Crystals of space group C222_1: minimum direct gap and effective electron mass

We calculated the minimum direct gap and effective electron mass of 6 crystals of space group C222_1. The method was PBE, and the program was Quantum ESPRESSO 7.5. The crystal structures were relaxed beforehand with PBEsol.

\begin{tabular}{lrr}
\hline
crystal & minimum direct gap (eV) & electron mass (mₑ) \\
\hline
NaLiAl2O4 & 4.2 & 0.459 \\
Sc3TaO7 & 3.6 & 1.519 \\
SiO2 & 5.6 & 0.555 \\
NaLiAl2S4 & 3.5 & 0.358 \\
Y3TaO7 & 3.9 & 1.145 \\
TaAl3O7 & 3.1 & 0.777 \\
\hline
\end{tabular}

The minimum direct gap of SiO2 is the largest in this set, at 5.6 eV. At the other end, TaAl3O7 has a minimum direct gap of 3.1 eV. Within this set, the effective electron mass does not follow the minimum direct gap in any evident way. 3 crystals in the table contain tantalum. Their mean minimum direct gap is 3.5 eV. The remaining crystals average 4.4 eV.